# Volume per atom and density of crystals of space group Cmce

Collected here are 12 crystals of space group Cmce together with their volume per atom and density, as calculated in the unnamed code with PBE. The mean atomic mass in the table is not a result of the calculations but follows directly from the formula. PBE usually gives volumes slightly larger than measured, and so densities slightly too low.

| crystal | volume per atom (Å³) | density (g/cm³) | mean atomic mass (u) |
|---|---|---|---|
| Sb | 32.65 | 6.19 | 121.8 |
| Au | 18.92 | 17.29 | 197.0 |
| Na | 37.78 | 1.01 | 23.0 |
| O | 12.58 | 2.11 | 16.0 |
| N | 29.50 | 0.79 | 14.0 |
| Cu | 12.01 | 8.79 | 63.5 |
| Mg | 23.25 | 1.74 | 24.3 |
| Co | 11.63 | 8.41 | 58.9 |
| Sc | 26.16 | 2.85 | 45.0 |
| Ni | 11.45 | 8.51 | 58.7 |
| Ga | 20.30 | 5.70 | 69.7 |
| Si | 16.97 | 2.75 | 28.1 |

- The highest density belongs to Au (17.29 g/cm³) and the lowest to N (0.79 g/cm³).
- On the whole, the mean atomic mass is higher where the density is higher, although the rule is not strict.
- Ni and Ga provide a counterexample. The density of Ni is higher (8.51 g/cm³ against 5.70 g/cm³), but the mean atomic mass of Ni is lower (58.7 u against 69.7 u).
- Comparing Ga with Ni, the heavier atoms of Ga would by themselves raise its density, but they occupy more room, 20.30 Å³ per atom against 11.45 Å³. As density is the mean atomic mass over the volume per atom, this difference in volume is what makes Ga the less dense of the two.
- The same departure appears when Cu is set against Sb, since Cu has the higher density of the two (8.79 g/cm³ versus 6.19 g/cm³) while its mean atomic mass is lower, at 63.5 u as opposed to 121.8 u.
- The atoms of Sb are heavier than those of Cu, yet Sb is the less dense crystal. The reason is its volume per atom of 32.65 Å³, compared with 12.01 Å³ for Cu, since density is the mean atomic mass divided by this volume.